I used UPET with PET-MAD-S 1.6 to calculate the elastic constant C33, transverse speed of sound and formation energy of 12 crystals of space group P4/mmm. The table collects the results.

```
crystal	C33 (GPa)	transverse speed of sound (km/s)	formation energy (eV/atom)
LiBi	45	1.2	-0.413
CsTlF2	60	1.4	-2.340
Ti2TaMo3	222	2.0	-0.112
GeSnTeS	143	2.3	-0.071
TiCuRu2	244	2.4	-0.180
Ca3PbF8	156	2.8	-3.836
NaSc2AgSe4	212	2.9	-1.406
NbIrRu2	336	3.1	-0.370
HfWC2	657	3.2	-0.456
TaWGe4	373	3.4	0.011
TiNbAl5Cu	211	4.3	-0.325
Al5InN6	356	5.8	-1.102
```

Sorting the crystals by formation energy does not bring their elastic constant C33 into any recognisable order. No crystal here has a formation energy above that of TaWGe4 (0.011 eV/atom) or below that of Ca3PbF8 (-3.836 eV/atom).